Computed change in volume per atom, maximum gap near the Fermi level and distance to the site's neighbours of point defects in crystals that contain gallium

The table lists the change in volume per atom, maximum gap near the Fermi level and distance to the site's neighbours of 12 point defects in crystals that contain gallium, which we calculate with PBEsol in the unnamed plane-wave code.

```
crystal,crystal structure,defect,change in volume (%),max. gap near the Fermi level (eV),mean distance to neighbours (Å)
AlGaP2Se8,C2,12.5% Cl,12.5,0.9,2.74
Ga2Se3,I4_1md,"Bi-doped, cell of 40 atoms",1.5,0.9,2.72
AlGaInP3,P3m1,"Mg-doped, cell of 24 atoms",1.0,1.1,2.49
Ga3B4P7,I-4m2,12.5% Sn,5.8,0.2,2.45
Al2Ga4P5N,C2,"Pb-doped, cell of 36 atoms",2.5,0.3,2.43
GaP,wurtzite,"Ti-doped, cell of 36 atoms",0.7,0.8,2.39
Sc2GaIn2N5,Cm,"O-doped, cell of 30 atoms",0.9,1.5,2.32
GaCuW2O8,P2,"F-doped, cell of 24 atoms",1.0,0.5,2.13
Al2GaInN4,P-42m,"Ge-doped, +1% biaxial strain in the (001) plane, cell of 32 atoms",0.5,1.8,1.92
Al3GaO6,Cm,"N-doped, cell of 30 atoms",0.9,2.7,1.91
AlGa2N3,Imm2,"Si-doped, cell of 30 atoms",-0.7,2.5,1.78
GaAlN2,P-4m2,"Si-doped, cell of 32 atoms",-0.3,2.8,1.78
```

Among the crystals, AlGaP2Se8 with 12.5% Cl reaches the largest change in volume per atom with 12.5 %, while Si-doped AlGa2N3 shows the smallest change in volume per atom with -0.7 %. The table shows a tendency for the change in volume per atom to increase with the distance to the site's neighbours. A case that does not fit is the comparison of Bi-doped Ga2Se3 (distance to the site's neighbours 2.72 Å, change in volume per atom 1.5 %) with Ga3B4P7 with 12.5% Sn (distance to the site's neighbours 2.45 Å, change in volume per atom 5.8 %), where the larger distance to the site's neighbours is accompanied by a smaller change in volume per atom. Averaging over the 5 crystals that contain phosphorus, we obtain a change in volume per atom of 4.5 %. The remaining crystals average 0.5 %. The distance to the site's neighbours barely separates AlGaP2Se8 with 12.5% Cl (2.74 Å) from Bi-doped Ga2Se3 (2.72 Å), while the change in volume per atom does: 12.5 % against 1.5 %.